## Point defects in crystals that contain oxygen: defect formation energy and density of states near the Fermi level

This table holds calculated values of the defect formation energy and density of states near the Fermi level for 11 point defects in crystals that contain oxygen, obtained with PBE in CP2K.

```
crystal,crystal structure,defect,defect formation energy (eV),DOS within 0.4 eV of the Fermi level (states/eV per atom)
Zr10Al6O,P-31m,"Zr vacancy (site 3 of 3), cell of 33 atoms",2.174,0.892
RuO2,P4_2/mnm,"O interstitial, cell of 25 atoms",4.643,0.647
HfIrRu2O8,Pmmm,"O vacancy (next to 2 Hf and 1 Ir), cell of 23 atoms",4.246,0.596
NbRu3O8,Cmmm,"Ru vacancy (site 1 of 2), cell of 23 atoms",2.405,0.554
IrRuMo2O8,Cmmm,"O vacancy (next to 1 Ir, 1 Mo and 1 Ru), cell of 23 atoms",3.155,0.471
Ag2O,CdI2 type,"O vacancy, cell of 26 atoms",-0.460,0.429
CrPdO2,R-3m,"C interstitial, cell of 29 atoms",2.772,0.281
Zr4H7O,P-43m,"Zr interstitial, cell of 25 atoms",6.745,0.242
CuBiTeO,P4/nmm,"Te-on-Bi antisite, cell of 32 atoms",2.374,0.196
HfWO5,Pm,"O vacancy (site 3 of 5), cell of 27 atoms",4.442,0.173
Ba2TiTaO6,P4/mmm,"Ba vacancy, cell of 29 atoms",3.156,0.144
```

The density of states near the Fermi level is highest for the Zr vacancy in Zr10Al6O, at 0.892 states/eV per atom, and lowest for the Ba vacancy in Ba2TiTaO6, at 0.144 states/eV per atom. We find no clear connection between the defect formation energy and the density of states near the Fermi level of these crystals.

Each defect is neutral, and its energy counts the atoms it adds or removes against the pure elements.